Hydrogen interstitials compared by maximum shift of a host atom and defect formation energy

For 10 hydrogen interstitials we calculated maximum shift of a host atom and defect formation energy with MACE-MPA-0, using MACE, and collected the results in the table.

```
crystal    crystal structure                                                                      defect  max. shift of a host atom (Å)  defect formation energy (eV)
ZnS                     Imm2  H interstitial, +0.75% biaxial strain in the (110) plane, cell of 33 atoms                          0.622                          1.19
Al3InSb4               P-43m                                            H interstitial, cell of 33 atoms                          0.544                          0.89
SiC7                   P-42m   H interstitial, +0.8% biaxial strain in the (001) plane, cell of 33 atoms                          0.394                          0.89
HfTiC2                  R-3m                                            H interstitial, cell of 29 atoms                          0.093                          0.49
ScInTe2                  R3m                                            H interstitial, cell of 29 atoms                          0.282                          0.45
Fe                       fcc                                            H interstitial, cell of 28 atoms                          0.045                          0.16
TiSi3O8                 C2/m                                            H interstitial, cell of 37 atoms                          0.172                          0.00
AuPd                    R-3m                                            H interstitial, cell of 33 atoms                          0.076                         -0.21
CdO              zinc blende                                            H interstitial, cell of 33 atoms                          0.552                         -0.51
Ba2NaOsO6              Fm-3m                                            H interstitial, cell of 31 atoms                          0.557                         -0.68
```

The defect formation energies do not follow the maximum shifts of a host atom in any recognisable pattern. For the H interstitial in Al3InSb4 and the H interstitial in CdO the maximum shift of a host atom is almost the same, 0.544 Å and 0.552 Å, but the defect formation energies differ clearly, at 0.89 eV and -0.51 eV. Of all entries, the H interstitial in ZnS has the largest maximum shift of a host atom (0.622 Å) and the H interstitial in Fe the smallest maximum shift of a host atom (0.045 Å). We treat the defects as neutral, with energies for atoms exchanged with the pure elements.